Using SIESTA at the PBEsol level, I obtained the density of states near the Fermi level and density of 12 crystals that contain carbon, as listed below.

| crystal | structure | DOS within 0.2 eV of the Fermi level (states/eV per atom) | density (g/cm³) |
|---|---|---|---|
| Ca3TiAs2C | P-6m2 | 1.0 | 3.51 |
| Ti3AlC | Pm-3m | 0.6 | 4.24 |
| CrCS | Pmn2_1 | 0.6 | 4.91 |
| VGeSnC | Pmm2 | 0.6 | 5.66 |
| TiNbC2 | P4/mmm | 0.3 | 6.47 |
| NbMoSiC | R3m | 0.9 | 7.08 |
| Zr2TeC | P6_3/mmc | 0.2 | 7.52 |
| GePb8C | Imm2 | 0.4 | 8.40 |
| MoC | rock salt | 0.6 | 8.76 |
| Ti2Ta3C5 | C2/m | 0.3 | 10.94 |
| Hf2PC | R-3m | 0.3 | 11.23 |
| HfC | rock salt | 0.1 | 12.91 |

In this table HfC has the highest density, 12.91 g/cm³, and Ca3TiAs2C the lowest, 3.51 g/cm³. Crystals with a higher density of states near the Fermi level mostly have a lower density. Not every pair follows this. For MoC the density of states near the Fermi level is 0.6 states/eV per atom and for TiNbC2 it is 0.3 states/eV per atom, so MoC has the higher density of states near the Fermi level, yet the density of MoC, 8.76 g/cm³, is higher than that of TiNbC2, 6.47 g/cm³.